### Crystals of three elements: band gaps

The band gaps given here for 16 crystals of three elements are computed values. They come from HSE06 calculations carried out with the unnamed code. The atomic positions and cell shapes were taken from a prior r2SCAN+rVV10 relaxation. The mean atomic mass is not a calculated result. It follows directly from the chemical formula.

| crystal | structure | band gap (eV) | mean atomic mass (u) |
|---|---|---|---|
| GePS3 | Pc | 2.92 | 40 |
| Mo4Te5S3 | Cm | 1.08 | 93 |
| SrPbO2 | Pmc2_1 | 2.14 | 82 |
| ZrSnS4 | P2/m | 0.77 | 56 |
| NbPt3S8 | P-3m1 | 0.00 | 78 |
| ZnSnSe2 | P-6m2 | 0.82 | 86 |
| MnGeTe3 | R-3 | 0.00 | 102 |
| PtSnS4 | P2/m | 1.77 | 74 |
| PdSiS3 | C2/m | 2.34 | 46 |
| NbMoTe4 | P-6m2 | 0.00 | 117 |
| MoSnTe4 | P-6m2 | 0.00 | 121 |
| HfSnS4 | P2/m | 0.84 | 71 |
| AlBN2 | P-3m1 | 3.35 | 16 |
| MnSnSe4 | C2/m | 0.00 | 82 |
| ZnPbSe2 | P-6m2 | 0.69 | 108 |
| HfPdS4 | P2/m | 0.78 | 69 |

Splitting the table helps here. The 4 crystals that contain tellurium average 0.27 eV in band gap, and the rest average 1.37 eV. Crystals with a larger band gap tend to have a lower mean atomic mass. The trend is not strict. Compare SrPbO2 with ZrSnS4. The band gap is 2.14 eV for SrPbO2 and 0.77 eV for ZrSnS4. The mean atomic mass, however, is 82 u for SrPbO2 and 56 u for ZrSnS4, so that of SrPbO2 is higher.